### Computed substitution energy, maximum gap near the Fermi level and distance to the site's neighbours for a set of lead-doped crystals

The table below lists the substitution energy, maximum gap near the Fermi level and distance to the site's neighbours of 16 lead-doped crystals, calculated with PBEsol in VASP.

```
crystal    crystal structure                                                               defect  substitution energy (eV)  max. gap near the Fermi level (eV)  mean distance to neighbours (Å)
NaIO2F2                 Cmcm                                           Pb-doped, cell of 24 atoms                     2.943                                2.22                           2.4238
LaZnAgAs2               P3m1                                           Pb-doped, cell of 30 atoms                     1.672                                0.28                           2.8669
AlIn3P4                P-42m  Pb-doped, −2.4% biaxial strain in the (001) plane, cell of 32 atoms                     2.400                                0.59                           2.6744
Al2GaN3                   Cm                                           Pb-doped, cell of 36 atoms                     6.390                                1.73                           2.2422
InAlN2                 I-42d  Pb-doped, +1.2% biaxial strain in the (001) plane, cell of 32 atoms                     2.099                                0.89                           2.2803
TiMnNi2O6                 R3                                           Pb-doped, cell of 40 atoms                     1.526                                0.23                           2.3233
LaYO3                   P3m1                                           Pb-doped, cell of 30 atoms                     7.011                                2.87                           2.2808
MgAlInO4                 R3m                                           Pb-doped, cell of 28 atoms                     6.877                                1.12                           2.1864
LaYAl2O6                 R32                                           Pb-doped, cell of 40 atoms                     8.870                                2.04                           2.2216
Ag2O                    Cmme  Pb-doped, +1.6% biaxial strain in the (110) plane, cell of 24 atoms                    -0.391                                0.55                           2.3508
YGaN2                  P-4m2                                           Pb-doped, cell of 32 atoms                     4.478                                0.52                           2.2376
Sr2ZrSnO6               I4/m                                           Pb-doped, cell of 30 atoms                     4.220                                3.71                           2.7493
LiAlO2                  R-3m   Pb-doped, +1% biaxial strain in the (0001) plane, cell of 52 atoms                     9.240                                3.13                           2.2149
Al2GaAsP2               P3m1                                           Pb-doped, cell of 24 atoms                     2.365                                0.44                           2.6667
AlGaO3                   R3c                                           Pb-doped, cell of 40 atoms                     8.091                                1.98                           2.2429
ScGaIn2O6                 R3                                           Pb-doped, cell of 40 atoms                     3.312                                1.43                           2.2807
```

As a rule, though not without exceptions, crystals whose distance to the site's neighbours is larger have a lower substitution energy. An exception is Pb-doped Sr2ZrSnO6: its distance to the site's neighbours (2.7493 Å) is larger than that of Pb-doped InAlN2 (2.2803 Å), yet its substitution energy (4.220 eV) is higher than that of Pb-doped InAlN2 (2.099 eV). For Pb-doped LaYAl2O6 and Pb-doped YGaN2, the distance to the site's neighbours is almost equal (2.2216 Å and 2.2376 Å), but the substitution energy is 8.870 eV and 4.478 eV, respectively. The distance to the site's neighbours ranges from 2.1864 Å for Pb-doped MgAlInO4 to 2.8669 Å for Pb-doped LaZnAgAs2. The energies of the neutral defects studied here correspond to the exchange of atoms with the pure elements.